# Computed minimum direct gaps across crystals that contain cobalt

For 16 crystals that contain cobalt, the table gives the minimum direct gaps. These are calculated values, obtained with HSE06 in VASP. The geometries used here come from an earlier relaxation with PBEsol, not with the method that produced the tabulated values. The mean atomic mass is not a calculated result. It follows directly from the chemical formula.

```
crystal,structure,mean atomic mass (u),minimum direct gap (eV)
ZrCoBi,half-Heusler,119.7,2.428
ZrCoSb,half-Heusler,90.6,2.575
ZrCoAs,half-Heusler,75.0,2.849
CoSbS,P2_13,70.9,1.620
LiAlCo4Se8,F-43m,64.4,1.727
TiCoAs,half-Heusler,60.6,2.796
CoAsS,P2_13,55.3,1.999
TiAlFeCo,F-43m,47.4,1.436
VCoSi,half-Heusler,46.0,1.976
TiCoP,half-Heusler,45.9,3.127
NaCo2AgO4,C2/m,39.1,3.344
NbCoO4,C2/m,36.0,3.325
CoF2,rutile,32.3,5.042
NaCoO2,R-3m,28.5,4.226
LaCo3B4O12,R32,27.5,3.878
LiCoO2,P6_3mc,24.5,4.274
```

Looking down the table, you will see that a lower mean atomic mass mostly comes with a larger minimum direct gap, although not in every case. Compare ZrCoSb with TiAlFeCo. The minimum direct gap is 2.575 eV for ZrCoSb and 1.436 eV for TiAlFeCo, so ZrCoSb has the larger minimum direct gap. Even so, its mean atomic mass is higher: 90.6 u against 47.4 u.